## C-axis Drude plasma energy and volume per atom for a set of crystals that contain palladium

The table below gives c-axis Drude plasma energy and volume per atom for 9 crystals that contain palladium, calculated with PBE using GPAW.

| crystal | c-axis Drude plasma energy (eV) | volume per atom (Å³) |
|---|---|---|
| LiPd (WC type) | 3.4 | 14.2 |
| NbPd3 (I4/mmm) | 3.5 | 15.6 |
| PdTe2 (CdI2 type) | 5.0 | 25.1 |
| CuPd (CsCl type) | 5.7 | 13.8 |
| AuPd (P4/mmm) | 5.8 | 16.7 |
| FePd (P4/mmm) | 6.3 | 13.9 |
| PdRu (R-3m) | 7.3 | 14.4 |
| Pd2Si (I4/mmm) | 8.2 | 15.7 |
| ZnPd (P4/mmm) | 8.7 | 14.4 |

The highest c-axis Drude plasma energy here is that of ZnPd, 8.7 eV, and the lowest is that of LiPd, 3.4 eV. We see no clear connection between the c-axis Drude plasma energy and the volume per atom of these crystals.